## Crystals of space group Pm and their minimum direct gaps

For this table we took 15 crystals of space group Pm and ran TPSS calculations in VASP to get their minimum direct gaps. The geometries came from an earlier relaxation with PBEsol. The mean atomic mass was simply worked out from each formula and was not part of the calculated results.

| crystal | mean atomic mass (u) | minimum direct gap (eV) |
|---|---|---|
| TaNbSb2O10 | 48 | 1.86 |
| WSnO5 | 55 | 1.00 |
| Al3Ga2InAs6 | 65 | 1.16 |
| Si2SnPbO8 | 43 | 0.96 |
| HfSi2SnO8 | 40 | 2.52 |
| Ta3SbO10 | 59 | 2.42 |
| AlGaIn2Sb4 | 102 | 0.25 |
| Si2GeSnO8 | 31 | 2.50 |
| Al3Ga2InP6 | 43 | 1.57 |
| Al3Ga2InSb6 | 89 | 0.79 |
| Si2Ge3SnN8 | 36 | 2.26 |
| Y2GaBN4 | 39 | 1.91 |
| Si3Ge3N8 | 30 | 3.52 |
| TaNbO5 | 51 | 2.52 |
| BaSrTi2O6 | 42 | 2.36 |

As a tendency rather than a strict rule, the crystals with the higher mean atomic masses had the smaller minimum direct gaps. TaNbO5 and Y2GaBN4 were among the cases that broke the trend. With 51 u, TaNbO5 had a mean atomic mass that was higher than the 39 u of Y2GaBN4, and still its minimum direct gap of 2.52 eV was larger than the 1.91 eV of Y2GaBN4. Si3Ge3N8 stood out with the largest minimum direct gap of the set, 3.52 eV, and AlGaIn2Sb4 with the smallest minimum direct gap, 0.25 eV. The 4 crystals that contain indium had a mean minimum direct gap of 0.94 eV, compared with 2.17 eV for the others.